**Crystals of three elements compared by densities of states near the Fermi level**

Calculations with LAK in VASP give the densities of states near the Fermi level shown here. The set holds 11 crystals of three elements. Each crystal structure was first relaxed with r2SCAN, then used in these calculations. The formula fixes the mean atomic mass. It is not an output of the calculations.

```
crystal    structure  mean atomic mass (u)  DOS within 0.2 eV of the Fermi level (states/eV per atom)
Pd4Si3Ge          Pm                 72.82                                                      0.237
Si2Ge5C3          Cm                 45.54                                                      0.215
SrCu2As2      I4/mmm                 72.91                                                      0.331
Ti2MoN3         Immm                 38.95                                                      0.408
Zr2NbN3        P-3m1                 52.90                                                      0.347
Ta3Si2Ge4         C2                 98.84                                                      0.347
BaGa2H2        P-3m1                 55.76                                                      0.038
LiTiO2           R3m                 21.70                                                      0.398
NbRu6Mo       P4/mmm                 99.41                                                      0.976
Ni2SiGe         P2_1                 54.53                                                      0.344
SrCo2O3         Cmmm                 42.25                                                      0.158
```

No clear link between mean atomic mass and density of states near the Fermi level appears here. By mean atomic mass, Ta3Si2Ge4 and NbRu6Mo are almost equal (98.84 u and 99.41 u). By density of states near the Fermi level, they are not: 0.347 states/eV per atom against 0.976 states/eV per atom. Of all the crystals here, NbRu6Mo has the highest density of states near the Fermi level. Its value is 0.976 states/eV per atom. The lowest density of states near the Fermi level is that of BaGa2H2, 0.038 states/eV per atom.